# Crystals that contain titanium: maximum zone-centre phonon frequency without LO shift, minimum optical phonon frequency and effective hole mass

This table collects calculated maximum zone-centre phonon frequency without LO shift, minimum optical phonon frequency and effective hole mass for 10 crystals that contain titanium, obtained with PBE as implemented in the unnamed code.

\begin{tabular}{lrrr}
\hline
crystal & max. phonon at Γ, no LO shift (cm⁻¹) & min. optical phonon at Γ (cm⁻¹) & hole mass (mₑ) \\
\hline
TiSiC2 (P-4m2) & 748 & 260 & 1.2 \\
TiSi2C3 (I-4m2) & 809 & 213 & 0.7 \\
CsLuTi2O6 (Amm2) & 699 & 17 & 1.9 \\
HfTi2Sn3O9 (P4mm) & 878 & -42 & 0.6 \\
NaLuTi2O6 (Amm2) & 771 & -80 & 1.6 \\
TiO2 (P4\_2/mnm) & 771 & -105 & 3.3 \\
BaCaTi2O6 (R3m) & 789 & -117 & 1.3 \\
Ti2Sn3O10 (P-42\_1m) & 733 & -130 & 2.4 \\
ZrTi2Pb3O9 (P-3m1) & 802 & -130 & 0.5 \\
BaHfTiSnO6 (F-43m) & 781 & -134 & 0.9 \\
\hline
\end{tabular}

At 3.3 mₑ, the effective hole mass of TiO2 is the largest in the table, while ZrTi2Pb3O9 has the smallest, 0.5 mₑ. On the whole, the effective hole mass runs against the maximum zone-centre phonon frequency without LO shift, with a higher maximum zone-centre phonon frequency without LO shift usually accompanied by a smaller effective hole mass. This does not hold for TiO2 and CsLuTi2O6. The maximum zone-centre phonon frequency without LO shift of TiO2 is higher (771 cm⁻¹ against 699 cm⁻¹), while its effective hole mass is larger (3.3 mₑ against 1.9 mₑ).

A negative value in the frequency columns marks an imaginary frequency. Such a value shows that the structure, in this form, is not stable.